### Calculated electron affinity and band gap across films with (001) faces

The table lists 9 films with (001) faces. For each one it gives the electron affinity and band gap. All values were calculated with LDA in VASP. A separate method, r2SCAN, was used earlier to relax the crystal structures.

```
crystal       crystal structure    film  electron affinity (eV)  band gap (eV)
GaAs(001)                  Pa-3  10.4 Å                    4.46            0.5
CsI3(001)                  Pnma   5.0 Å                    4.15            2.1
GeO2(001)              P4_12_12  12.6 Å                    6.15            2.1
SrS(001)              rock salt  14.9 Å                    2.48            2.3
CsAgCl2(001)               Cmcm   5.5 Å                    3.03            2.7
ThGeO4(001)              I4_1/a  14.3 Å                    3.29            3.8
HfO2(001)                P2_1/c   5.2 Å                    3.32            4.1
BaWO4(001)               I4_1/a   6.3 Å                    2.55            4.5
RbCl(001)             rock salt  13.4 Å                    1.71            4.5
```

In most cases, the crystal with the larger electron affinity has the smaller band gap. The tendency does not hold for HfO2(001) and SrS(001). With 3.32 eV against 2.48 eV, HfO2(001) has the larger electron affinity, but with 4.1 eV against 2.3 eV, its band gap is larger. Group the crystals by whether they contain oxygen. The 4 that do have a mean band gap of 3.6 eV. The others have 2.4 eV.